For 11 films that contain aluminium, we calculated the mean nearest-neighbour distance, surface energy, density of states near the Fermi level and work function with PBE in GPAW 26.7.0, and the results are listed in the table.

```
crystal       crystal structure    film  mean nearest-neighbour distance (Å)  surface energy (J/m²)  DOS within 0.2 eV of the Fermi level (states/eV per atom)  work function (eV)
ZrAl(11-20)             WC type   9.2 Å                                2.844                  1.250                                                      0.801                3.11
Li9Al4(110)                 P-1   8.7 Å                                2.687                  0.911                                                      0.436                3.53
Al2In(10-10)          CdI2 type  10.6 Å                                2.854                  0.359                                                      0.430                4.05
Al4CuRu(100)               I422  12.0 Å                                2.517                  1.584                                                      0.515                4.13
Al4W(110)                  I4/m   9.3 Å                                2.691                  1.594                                                      0.504                4.13
Al3Ga(100)               P2_1/m  13.3 Å                                2.824                  0.634                                                      0.416                4.15
TaAl3(100)               I4/mmm   7.7 Å                                2.715                  1.976                                                      0.522                4.35
Al5Mo(10-10)             P6_322   4.3 Å                                2.651                  1.821                                                      0.681                4.40
AlCu(110)                P4/mmm   6.2 Å                                2.600                  1.140                                                      0.417                4.42
AlGaAu(110)        half-Heusler  10.8 Å                                2.635                  0.905                                                      0.367                4.46
AlNi(110)             CsCl type   8.2 Å                                2.459                  1.578                                                      0.511                4.77
```

The highest density of states near the Fermi level in the table belongs to ZrAl(11-20), at 0.801 states/eV per atom, and the lowest to AlGaAu(110), at 0.367 states/eV per atom. In most cases, going to a crystal with a higher surface energy also brings a higher density of states near the Fermi level. A counterexample is Al4W(110), which has a higher surface energy than ZrAl(11-20) (1.594 J/m² against 1.250 J/m²) and still a density of states near the Fermi level that is lower (0.504 states/eV per atom against 0.801 states/eV per atom).